The table lists effective hole mass, volume per atom and formation energy for 14 crystals of space group Immm, all calculated with r2SCAN in VASP 6.6.1.

```
crystal    hole mass (mₑ)  volume per atom (Å³)  formation energy (eV/atom)
Zr2HfSiO8            1.73                11.419                      −3.449
Hf3SiO8              1.71                11.191                      −3.536
TaNbAl2O8            1.64                10.318                      −3.138
ZrGe2O6              1.58                10.004                      −1.920
ZrGe3O8              1.57                10.290                      −2.241
HfSi3O8              1.55                 8.991                      −2.990
HfSi2SnO8            1.54                 9.986                      −2.739
CuBiO2               1.38                16.528                      −0.951
SiGeSn2O8            1.37                10.295                      −2.047
Si3SnO8              1.35                 8.876                      −2.533
Si2GeSnO8            1.34                 9.234                      −2.293
Sr3As2               0.75                40.450                      −1.250
Ca2MgSe3             0.47                24.343                      −2.000
ZnPb2S3              0.29                23.144                      −0.604
```

At the top of the range sits Zr2HfSiO8, with an effective hole mass of 1.73 mₑ. ZnPb2S3 is at the bottom with 0.29 mₑ. Sorting by effective hole mass roughly reverses the order by formation energy, with a larger effective hole mass usually meaning a lower formation energy. Not every pair follows the tendency. The effective hole mass of ZrGe2O6 is larger than that of Si3SnO8 (1.58 mₑ versus 1.35 mₑ), while its formation energy of −1.920 eV/atom is higher than the −2.533 eV/atom of Si3SnO8. One more exception: CuBiO2 has a larger effective hole mass than Si2GeSnO8 (1.38 mₑ against 1.34 mₑ), and yet its formation energy of −0.951 eV/atom is higher than Si2GeSnO8's −2.293 eV/atom. Averaged over the 11 crystals that contain oxygen, the effective hole mass is 1.52 mₑ. The remaining crystals average 0.50 mₑ.